Crystals of space group I4/mmm: volume per atom and minimum direct gap

Here we list 12 crystals of space group I4/mmm together with their volume per atom and minimum direct gap. The values are results of PBE+D3(BJ) calculations that we run in VASP 6.6.1. The mean atomic mass is not a calculated result. It follows from the formula.

```
crystal	volume per atom (Å³)	mean atomic mass (u)	minimum direct gap (eV)
CaC2	15.6	21.37	2.3
Mg3Zn2S5	16.6	36.40	1.4
SnCl4	26.9	52.10	1.5
K2Na2Br2O	27.6	42.85	1.2
Rb2Na2Br2O	31.4	56.10	1.0
Li4I2O	17.2	42.51	4.6
TiF4	12.7	24.77	3.0
BaS2	27.6	67.15	1.3
Sr3Ga2Cl2O5	15.4	46.10	2.5
Mg2SiO4	9.1	20.10	4.5
Mg4AsI5	32.7	80.66	1.3
LiCuO	11.1	28.83	1.8
```

As a rule, where the mean atomic mass is higher, the volume per atom is larger too. The tendency does not hold for Sr3Ga2Cl2O5 and Mg3Zn2S5. With 46.10 u against 36.40 u, Sr3Ga2Cl2O5 has the higher mean atomic mass, yet its volume per atom (15.4 Å³) is smaller than that of Mg3Zn2S5 (16.6 Å³). A nearly equal mean atomic mass (42.85 u for K2Na2Br2O, 42.51 u for Li4I2O) does not bring a similar volume per atom here, since the values are 27.6 Å³ and 17.2 Å³.